Listed below are 17 point defects in crystals that contain indium with their defect formation energy and maximum shift of a host atom. These are calculated values, obtained with PBEsol in Quantum ESPRESSO 7.5.

```
crystal     crystal structure                                                     defect  defect formation energy (eV)  max. shift of a host atom (Å)
Hf2InC               P6_3/mmc                               In vacancy, cell of 31 atoms                           3.0                            0.0
In4AuPt                  R-3m                        Au-on-Pt antisite, cell of 24 atoms                           0.7                            0.1
Cr6InSi                  Pm-3                               Si vacancy, cell of 31 atoms                           4.5                            0.1
La3InC                  Pm-3m                               In vacancy, cell of 39 atoms                           2.8                            0.1
YScIn2N4               P4/mmm         N vacancy (next to 2 In and 4 Y), cell of 31 atoms                           2.3                            0.1
Sc3InN4                P4/mmm                 N vacancy (next to 6 Sc), cell of 31 atoms                           3.9                            0.1
InAlN2                   R-3m                        In-on-Al antisite, cell of 28 atoms                           3.2                            0.1
Al2In2As3P                R3m  P-on-Al antisite (next to 1 As and 3 P), cell of 32 atoms                           2.4                            0.2
RbIn6Au4                P-6m2                In vacancy (11-fold site), cell of 32 atoms                           1.2                            0.2
InCuO2               P6_3/mmc                          Li interstitial, cell of 33 atoms                          -0.5                            0.3
KInTe2                 I4/mcm                               In vacancy, cell of 31 atoms                           3.5                            0.5
Al2GaInO6                  Cm                 Al vacancy (6-fold site), cell of 29 atoms                          12.3                            0.5
Al2InPN2                 P3m1           P-on-N antisite (next to 1 Al), cell of 24 atoms                           1.8                            0.6
YScInN3                  P3m1                           N interstitial, cell of 25 atoms                           2.6                            0.6
InAuO2                   R-3m                                O vacancy, cell of 27 atoms                           2.5                            0.8
AlInAsP                   R3m                          As interstitial, cell of 29 atoms                           2.8                            1.3
AlGaInN3                 P3m1                          Al interstitial, cell of 37 atoms                           2.2                            1.8
```

Across these crystals, the maximum shift of a host atom and the defect formation energy vary without any clear relation to each other.

The defects are neutral, and their energies refer to atoms exchanged with the pure elements.